### Calculated minimum direct gap and effective electron mass for crystals of space group I-4

The table lists minimum direct gap and effective electron mass for 10 crystals of space group I-4, calculated with PBE in SIESTA 5.4.2. The mean atomic mass is not a calculated result but follows from the formula.

| crystal | mean atomic mass (u) | minimum direct gap (eV) | electron mass (mₑ) |
|---|---|---|---|
| CaLa4HgSe8 | 102.01 | 0.71 | 0.19 |
| CaLa4CdSe8 | 95.71 | 1.33 | 0.30 |
| Mg5Te4Se | 71.09 | 2.32 | 0.17 |
| LiLaW2O8 | 53.46 | 4.02 | 1.89 |
| Hf2SiGeO8 | 48.81 | 4.32 | 1.14 |
| ZrHfGe2O8 | 45.25 | 3.87 | 0.77 |
| ZrHfSiGeO8 | 41.54 | 4.11 | 1.57 |
| SiGe5N8 | 35.95 | 2.06 | 0.24 |
| HfSi4GeN8 | 33.97 | 2.37 | 0.49 |
| LiGeBO4 | 22.05 | 4.61 | 0.62 |

- The effective electron mass ranges from 0.17 mₑ for Mg5Te4Se to 1.89 mₑ for LiLaW2O8.
- Crystals with a larger effective electron mass mostly have a larger minimum direct gap.
- The trend does not hold for LiLaW2O8 and LiGeBO4. With 1.89 mₑ against 0.62 mₑ, the effective electron mass of LiLaW2O8 is larger, while its minimum direct gap, 4.02 eV against 4.61 eV, is smaller.
- Separating the 5 crystals that contain oxygen gives a mean effective electron mass of 1.20 mₑ for them and 0.28 mₑ for the rest.